**Calculated minimum direct gaps of crystals of space group P3m1**

For 15 crystals of space group P3m1, the minimum direct gaps given below were calculated at the r2SCAN+rVV10 level using VASP 6.6.1. The geometries were not optimised in these runs but taken from relaxations performed with r2SCAN. The mean atomic mass requires no calculation beyond the formula and is given for reference.

```
crystal	minimum direct gap (eV)	mean atomic mass (u)
Al3B5N8	5.825	15.44
TiSi3O8	4.833	21.68
SiC	3.506	20.05
Al2AsP	2.551	39.96
MgZnO2	2.248	30.42
AlIn3P4	1.503	61.92
Ga2AsP	1.409	61.34
Al3SbAs2	1.173	58.76
TiCdN2	0.983	47.07
GaSb3N4	0.922	61.38
Zn3Cd3Te5Se	0.715	104.20
AlGaSbP	0.651	62.36
AlIn3As4	0.521	83.89
ZnCd2HgSe4	0.495	100.83
AlIn3Sb4	0.400	107.31
```

In general, the minimum direct gap is smaller where the mean atomic mass is higher, although the trend is not strict. The tendency does not hold for AlIn3P4 and TiCdN2. Although AlIn3P4 has a higher mean atomic mass (61.92 u, against 47.07 u for TiCdN2), its minimum direct gap of 1.503 eV is larger than the 0.983 eV of TiCdN2. Among the crystals listed, Al3B5N8 has the largest minimum direct gap (5.825 eV) and AlIn3Sb4 the smallest (0.400 eV).